The following table gives calculated minimum direct gaps for 8 crystals of space group P2_1/m. The calculations used PBEsol and were carried out in SIESTA 5.4.2. The structures used here were first relaxed with PBE. The tabulated values were then calculated on those fixed structures. Unlike the other columns, the mean atomic mass needs no calculation, since the formula alone determines it.

| crystal | minimum direct gap (eV) | mean atomic mass (u) |
|---|---|---|
| PbSeO3 | 2.6 | 66.8 |
| GeSn2N4 | 0.3 | 52.3 |
| TaNbO5 | 2.8 | 50.6 |
| ZrTiS4 | 0.5 | 44.6 |
| ZrTiO4 | 2.8 | 33.8 |
| Ge2SiN4 | 2.7 | 32.8 |
| Si2GeN4 | 3.6 | 26.4 |
| CaMgH4 | 3.0 | 11.4 |

Sorting by minimum direct gap and by mean atomic mass gives broadly opposite orders, since crystals with a larger minimum direct gap tend to have a lower mean atomic mass. A counterexample: TaNbO5 (minimum direct gap 2.8 eV, mean atomic mass 50.6 u) and Ge2SiN4 (minimum direct gap 2.7 eV, mean atomic mass 32.8 u). The minimum direct gap of TaNbO5 is larger, yet its mean atomic mass is higher. Of the crystals listed, Si2GeN4 has the largest minimum direct gap (3.6 eV) and GeSn2N4 has the smallest minimum direct gap (0.3 eV).